# Calculated mean nearest-neighbour distance and surface energy of films with (11-20) faces

Below are the mean nearest-neighbour distance and surface energy of 8 films with (11-20) faces. They were calculated, not measured. The method was PET-OMAD-S, and the program was UPET 0.3.1.

| crystal | crystal structure | film | mean nearest-neighbour distance (Å) | surface energy (J/m²) |
|---|---|---|---|---|
| CdGeO3(11-20) | R-3c | 5.3 Å | 1.919 | 0.698 |
| Ta2N(11-20) | P-31m | 10.5 Å | 2.107 | 3.121 |
| GaAlP2(11-20) | P3m1 | 7.8 Å | 2.323 | 0.861 |
| Al4GaP5(11-20) | R3m | 7.8 Å | 2.331 | 0.990 |
| Mg2ZnTe2S(11-20) | P3m1 | 6.5 Å | 2.519 | 0.253 |
| CuAuSnBi(11-20) | P3m1 | 6.5 Å | 2.659 | 0.693 |
| InAlSb2(11-20) | R3m | 4.5 Å | 2.672 | 0.446 |
| BaSi2(11-20) | P6/mmm | 6.1 Å | 2.731 | 0.522 |

BaSi2(11-20) has the largest mean nearest-neighbour distance of the table, 2.731 Å. CdGeO3(11-20) has the smallest, 1.919 Å. The table shows a tendency. A larger mean nearest-neighbour distance usually comes with a lower surface energy. Compare Al4GaP5(11-20) with CdGeO3(11-20). Al4GaP5(11-20) has the larger mean nearest-neighbour distance of the two, 2.331 Å against 1.919 Å. Its surface energy is still higher, 0.990 J/m² against 0.698 J/m². This pair is an exception.